Table of mean nearest-neighbour distance and density of states near the Fermi level for sheets that contain tin

For 13 sheets that contain tin we computed the mean nearest-neighbour distance and density of states near the Fermi level with LDA in VASP, and the results are collected in the table.

| crystal | mean nearest-neighbour distance (Å) | DOS within 0.2 eV of the Fermi level (states/eV per atom) |
|---|---|---|
| VSnSe2S2 | 2.4062 | 0.45 |
| TaSnSe4 | 2.5932 | 0.42 |
| NbSnSe2S2 | 2.4989 | 0.41 |
| HfSnSe2S2 | 2.5640 | 0.20 |
| NbSnS4 | 2.4800 | 0.45 |
| TiTaSnS6 | 2.3896 | 0.19 |
| Cd2GeSnS4 | 2.6033 | 0.19 |
| WSnSe4 | 2.5431 | 0.46 |
| SnTeS | 2.7005 | 0.40 |
| HfSnSe10 | 2.5197 | 0.17 |
| TiSnSeS3 | 2.4568 | 0.19 |
| MoSnSe2S2 | 2.4695 | 0.59 |
| ZrSnSe4 | 2.6696 | 0.20 |

Sorted from the highest density of states near the Fermi level to the lowest density of states near the Fermi level, the list starts with MoSnSe2S2 at 0.59 states/eV per atom and ends with HfSnSe10 at 0.17 states/eV per atom. We looked for a trend between the density of states near the Fermi level and the mean nearest-neighbour distance here and found none worth stating.